### Crystals of three elements and their calculated transverse speed of sound and band gap

The following table contains transverse speed of sound and band gap for 8 crystals of three elements. The values were calculated with the unnamed plane-wave code at the PBE level.

```
crystal,structure,transverse speed of sound (km/s),band gap (eV)
Y2InTl5,I4/mmm,1.2,0.00
KPd2As2,P4/mmm,1.8,0.00
LiTaO3,Cmcm,2.0,3.75
Si2GeO6,C2,3.4,4.56
Al3Ru4Ge,Im-3m,3.5,0.00
NbRuO4,Cmmm,3.6,0.00
InAlN2,P4/nmm,3.9,1.43
MoTeO6,P4mm,4.7,0.17
```

When the 4 crystals that contain oxygen are taken separately, their mean band gap is 2.12 eV, against 0.36 eV for all others. No clear relation between the band gap and the transverse speed of sound is apparent in this table.